Computed distance to the site's neighbours, change in volume per atom and substitution energy of mercury-doped crystals

The table lists 12 mercury-doped crystals. For each, it gives the distance to the site's neighbours, change in volume per atom and substitution energy. The values were calculated with PBE+D3(BJ) in GPAW.

| crystal | crystal structure | defect | mean distance to neighbours (Å) | change in volume (%) | substitution energy (eV) |
|---|---|---|---|---|---|
| GaInTe2 | P-6m2 | Hg-doped, cell of 32 atoms | 2.82 | -1.407 | 0.57 |
| Ga4TeSe3 | P3m1 | Hg-doped, cell of 32 atoms | 2.77 | 0.099 | 1.03 |
| GaInSe2 | P-6m2 | Hg-doped, cell of 32 atoms | 2.70 | -1.301 | 1.12 |
| Ga2In2TeSe3 | P3m1 | Hg-doped, cell of 32 atoms | 2.66 | -0.932 | 1.02 |
| GaSe | R3m | Hg-doped, cell of 28 atoms | 2.66 | 0.080 | 1.26 |
| Al4TeSeS2 | P3m1 | Hg-doped, cell of 32 atoms | 2.65 | -0.649 | 1.47 |
| VSbS4 | P-6m2 | Hg-doped, cell of 24 atoms | 2.63 | -3.481 | 1.14 |
| Ga2In2Se3S | P3m1 | Hg-doped, cell of 32 atoms | 2.63 | 0.181 | 1.34 |
| Ga2SeS | P-6m2 | Hg-doped, cell of 32 atoms | 2.63 | 0.181 | 1.75 |
| Ga4SeS3 | Cm | Hg-doped, cell of 32 atoms | 2.61 | 0.216 | 1.63 |
| AlGa5As6 | P3m1 | Hg-doped, cell of 36 atoms | 2.60 | 0.977 | 1.50 |
| Ga4Se3S | P3m1 | Hg-doped, cell of 48 atoms | 2.58 | 0.101 | 1.37 |

A larger distance to the site's neighbours generally went with a lower substitution energy. This was a tendency, not a strict rule. An exception appeared with Hg-doped Ga2SeS. Its distance to the site's neighbours of 2.63 Å exceeded the 2.58 Å of Hg-doped Ga4Se3S. Its substitution energy of 1.75 eV was nonetheless higher than that of Hg-doped Ga4Se3S, which was 1.37 eV. The 4 crystals that contain indium had a mean substitution energy of 1.01 eV. The others averaged 1.39 eV. The highest substitution energy belonged to Hg-doped Ga2SeS. It came to 1.75 eV. The lowest belonged to Hg-doped GaInTe2, at 0.57 eV. All defects were neutral. Atoms were exchanged with the pure elements to get the energies.